## Calculated band gap and mean nearest-neighbour distance of sheets that contain scandium

This table covers 10 sheets that contain scandium. Its columns give the band gap and mean nearest-neighbour distance, computed with PBEsol using VASP.

| crystal | band gap (eV) | mean nearest-neighbour distance (Å) |
|---|---|---|
| ScSb3Te6 | 0.69 | 2.9283 |
| ScInGeTe4 | 0.00 | 2.8293 |
| ScInSb6Te4Se8 | 0.40 | 2.8048 |
| ScGaGeTe4 | 0.00 | 2.7761 |
| Sc2GeTe2Se2 | 0.00 | 2.7140 |
| Sc6Te4Se3S2 | 0.88 | 2.6370 |
| Sc2TeSeS | 0.57 | 2.6219 |
| ScInS3 | 2.00 | 2.5310 |
| Sc2As2Te2SeS3 | 1.11 | 2.5082 |
| ScTa2BiS4O4 | 1.82 | 2.1770 |

Now compare the mean nearest-neighbour distance with the band gap. Crystals whose mean nearest-neighbour distance is larger mostly have a smaller band gap. This is a tendency, not a strict rule. Not every pair follows this. For ScSb3Te6, the mean nearest-neighbour distance is 2.9283 Å, above the 2.7140 Å of Sc2GeTe2Se2. But the band gap of ScSb3Te6 is 0.69 eV, which is larger than the 0.00 eV of Sc2GeTe2Se2.

3 of the crystals contain germanium. Their average band gap comes to 0.00 eV. The other crystals average 1.07 eV. Compare ScInS3 and Sc2As2Te2SeS3. Their mean nearest-neighbour distance is nearly the same, 2.5310 Å and 2.5082 Å. Their band gap is clearly different, 2.00 eV and 1.11 eV.